**Point defects in crystals that contain oxygen: gap between filled and empty levels and maximum atomic spin moment**

For 7 point defects in crystals that contain oxygen, the gap between filled and empty levels and maximum atomic spin moment were calculated with r2SCAN using GPAW, and the results are collected in the table below. The crystal structures were relaxed beforehand with PBEsol, a different method from the one used for the values here.

| crystal | crystal structure | defect | gap between filled and empty levels (eV) | max. spin moment of an atom (μB) |
|---|---|---|---|---|
| Ga2InCuO4 | P-6m2 | Hg-doped, cell of 32 atoms | 0.00 | 0.1 |
| HfO2 | rutile | 25% N | 0.75 | 0.3 |
| BaSrMgTeO6 | F-43m | 16.7% N | 0.08 | 0.3 |
| V2NiTe2O10 | P-1 | O vacancy (next to 1 Ni and 2 Te), cell of 29 atoms | 0.82 | 1.6 |
| GeO2 | P4_12_12 | 12.5% Ga | 0.03 | 0.1 |
| AlGaO3 | R3m | Ga vacancy (6-fold site), cell of 39 atoms | 0.00 | 0.3 |
| HfTiNi2O6 | R3 | Au-doped, cell of 40 atoms | 0.86 | 1.7 |

The maximum atomic spin moment and the gap between filled and empty levels broadly rise together: entries whose maximum atomic spin moment is larger mostly have a gap between filled and empty levels that is larger too. One departure from the trend involves the Ga vacancy in AlGaO3 and GeO2 with 12.5% Ga. The maximum atomic spin moment is 0.3 μB for the Ga vacancy in AlGaO3 and 0.1 μB for GeO2 with 12.5% Ga, whereas the gap between filled and empty levels is 0.00 eV and 0.03 eV respectively, so the gap between filled and empty levels of the Ga vacancy in AlGaO3 is smaller despite its larger maximum atomic spin moment.